The table lists formation energy, maximum atomic spin moment and volume per atom for 10 crystals that contain nickel, calculated with PBE in VASP. The mean atomic mass is not a result of the calculations. It follows directly from the formula.

| crystal | formation energy (eV/atom) | max. spin moment of an atom (μB) | mean atomic mass (u) | volume per atom (Å³) |
|---|---|---|---|---|
| CoNi2Cu3 (Pmmm) | 0.028 | 1.74 | 61 | 11.4 |
| AlNi12Pt3 (P4/mmm) | -0.155 | 0.76 | 82 | 11.9 |
| Fe4Co3Ni3Pd2 (P321) | 0.042 | 2.77 | 66 | 12.1 |
| Ti2InNi2 (P4_2/mnm) | -0.410 | 0.00 | 66 | 15.0 |
| NiIr2Sn2 (I4_1/amd) | 0.081 | 0.00 | 136 | 17.6 |
| Ni2PbBi (Amm2) | 0.090 | 0.00 | 133 | 18.9 |
| Zr9V4Ni (P6_3/mmc) | -0.044 | 0.00 | 77 | 19.5 |
| LaNiGe (P2_1/c) | -0.700 | 0.00 | 90 | 20.8 |
| Y11In9Ni4 (Cmmm) | -0.552 | 0.00 | 94 | 23.9 |
| La11Ni4Hg9 (Cmmm) | -0.481 | 0.00 | 149 | 26.7 |

The maximum atomic spin moment and the volume per atom tend to move in opposite directions: a larger maximum atomic spin moment usually comes with a smaller volume per atom. An exception appears with Fe4Co3Ni3Pd2 (maximum atomic spin moment 2.77 μB, volume per atom 12.1 Å³) and CoNi2Cu3 (maximum atomic spin moment 1.74 μB, volume per atom 11.4 Å³): the crystal with the larger maximum atomic spin moment, Fe4Co3Ni3Pd2, has the larger volume per atom. The largest volume per atom in the table belongs to La11Ni4Hg9, at 26.7 Å³. At the other end is CoNi2Cu3, with 11.4 Å³.